Maximum atomic spin moment and work function in films with (010) faces, computed values

Calculated values only: maximum atomic spin moment and work function of 17 films with (010) faces, obtained with VASP at the PBE level.

| crystal | crystal structure | film | max. spin moment of an atom (μB) | work function (eV) |
|---|---|---|---|---|
| TiPtSi2(010) | – | 7 Å, Ti at the surface | 0.15 | 4.0 |
| Ni2Pt(010) | P2_1/m | 5.3 Å | 0.86 | 4.8 |
| VGeO4(010) | Cmmm | 12.9 Å | 1.12 | 5.5 |
| Li2VO3(010) | Cc | 12.7 Å | 1.40 | 4.8 |
| TiV3O8(010) | Immm | 9.7 Å | 1.67 | 5.6 |
| FeB(010) | Pnma | 5.9 Å | 1.69 | 4.9 |
| TaVO4(010) | Cmmm | 10.1 Å | 1.77 | 4.9 |
| CoCuAg(010) | P2_1/m | 6.7 Å | 1.89 | 4.3 |
| Co2Rh(010) | Immm | 3.6 Å | 1.93 | 4.6 |
| CoNi2Pd(010) | C2/m | 7.8 Å | 2.02 | 4.5 |
| FeNiB2(010) | Amm2 | 8.8 Å | 2.04 | 4.6 |
| TiCrO4(010) | Cmmm | 13.0 Å | 2.22 | 6.0 |
| Ti2CrN3(010) | Immm | 6.3 Å | 2.73 | 3.3 |
| FeNi(010) | P4/mmm | 5.4 Å | 2.96 | 4.5 |
| Fe3CoNiPd(010) | Amm2 | 3.7 Å | 3.00 | 4.6 |
| Mn2Fe3Co5(010) | – | 10 Å, Mn at the surface | 3.34 | 4.7 |
| MnFeCo2(010) | Immm | 4.1 Å | 3.49 | 4.7 |

Of all entries, MnFeCo2(010) has the largest maximum atomic spin moment (3.49 μB) and TiPtSi2(010) the smallest (0.15 μB). For these entries, maximum atomic spin moment and work function appear unrelated. Averaged over the 6 crystals that contain iron, the maximum atomic spin moment is 2.75 μB, against 1.61 μB for the rest.